The mean nearest-neighbour distance and density shown here were calculated for 20 crystals of space group P3m1 that contain oxygen with UPET 0.3.1 at the PET-OMat-S level. The mean atomic masses were not computed but derived from the formulas.

```
crystal       mean nearest-neighbour distance (Å)  mean atomic mass (u)  density (g/cm³)
HfSi2GeO8                                  1.6652                  36.3            2.845
Mg4SiGeO8                                  1.8237                  23.3            3.485
Mg4SiSnO8                                  1.8788                  26.6            3.780
WMoTeO9                                    1.9066                  45.9            5.450
AlGaCO                                     1.9272                  31.2            4.214
LiCuO2                                     1.9444                  25.6            4.384
CoCu4O5                                    1.9565                  39.3            5.589
CdCu7O8                                    1.9701                  42.8            5.852
MgZn2O3                                    1.9993                  33.8            4.551
Zn5NiO6                                    1.9995                  40.1            5.390
MgCdCo4O6                                  2.0032                  39.0            4.973
MgZn2CdO4                                  2.0176                  41.4            5.121
CaZn2O3                                    2.0292                  36.5            4.287
Zn2CdHgO4                                  2.0548                  63.5            7.092
MgHgO2                                     2.0582                  64.2            7.095
BaSr2Ti2SnO9                               2.1472                  44.7            5.676
Mg2CdHg3O6                                 2.2990                  71.6            9.167
La5ScO9                                    2.3554                  58.9            6.208
Cd2TeO                                     2.3913                  92.1            6.003
CeTeO                                      2.6558                  94.6            6.183
```

No crystal in the table exceeds the mean nearest-neighbour distance of CeTeO, 2.6558 Å, and none falls below that of HfSi2GeO8, 1.6652 Å. Mean atomic mass and mean nearest-neighbour distance mostly change together, with higher mean atomic masses going along with larger mean nearest-neighbour distances. Compare WMoTeO9 and CaZn2O3. With 45.9 u, the mean atomic mass of WMoTeO9 is higher than the 36.5 u of CaZn2O3, yet its mean nearest-neighbour distance, 1.9066 Å, is smaller than 2.0292 Å.